**Calculated maximum atomic spin moment, maximum shift of a host atom and outward shift of the neighbours of point defects in crystals that contain aluminium**

Below are 12 point defects in crystals that contain aluminium with their maximum atomic spin moment, maximum shift of a host atom and outward shift of the neighbours. Each value was computed in VASP at the PBE level.

| crystal | crystal structure | defect | max. spin moment of an atom (μB) | max. shift of a host atom (Å) | mean outward shift of neighbours (Å) |
|---|---|---|---|---|---|
| Mg2Al3GaO8 | C2/m | Al vacancy (4-fold site), cell of 27 atoms | 0.688 | 0.26 | 0.19 |
| CsAlO2 | Fd-3m | Al vacancy, cell of 31 atoms | 0.529 | 0.81 | 0.25 |
| AlGa2N3 | P3m1 | Al vacancy, cell of 23 atoms | 0.488 | 0.30 | 0.26 |
| ZnAl4CdO8 | F-43m | Al vacancy, cell of 27 atoms | 0.417 | 0.30 | 0.23 |
| Al2GaInO6 | R3 | Al vacancy (site 1 of 2), cell of 39 atoms | 0.383 | 0.28 | 0.22 |
| LiAl5S8 | F-43m | Al vacancy (6-fold site), cell of 27 atoms | 0.291 | 0.86 | 0.15 |
| Al2O3 | R-3 | Al vacancy (site 1 of 3), cell of 39 atoms | 0.282 | 0.15 | 0.14 |
| LaScAl2O6 | Imm2 | Sc vacancy, cell of 39 atoms | 0.254 | 0.35 | 0.27 |
| Al3Ga2As3P2 | Cm | As vacancy (site 2 of 3), cell of 29 atoms | 0.196 | 0.28 | −0.24 |
| AlAs | zinc blende | Al-on-As antisite, cell of 54 atoms | 0.157 | 0.09 | 0.09 |
| AlCo | P4/mmm | Co vacancy, −0.5% biaxial strain in the (001) plane, cell of 31 atoms | 0.098 | 0.06 | −0.06 |
| AlSb | Cmc2_1 | Sb vacancy, +1.2% biaxial strain in the (11-20) plane, cell of 31 atoms | 0.098 | 0.76 | −0.12 |

Mean maximum atomic spin moment: 0.425 μB for the 6 crystals that contain oxygen, 0.221 μB for the others. A larger outward shift of the neighbours usually goes with a larger maximum atomic spin moment in this table. The trend fails for the Sc vacancy in LaScAl2O6 against the Al vacancy in Mg2Al3GaO8. Outward shift of the neighbours: 0.27 Å and 0.19 Å. Maximum atomic spin moment: 0.254 μB and 0.688 μB. The maximum atomic spin moment of the Sc vacancy in LaScAl2O6 is smaller despite the larger outward shift of the neighbours.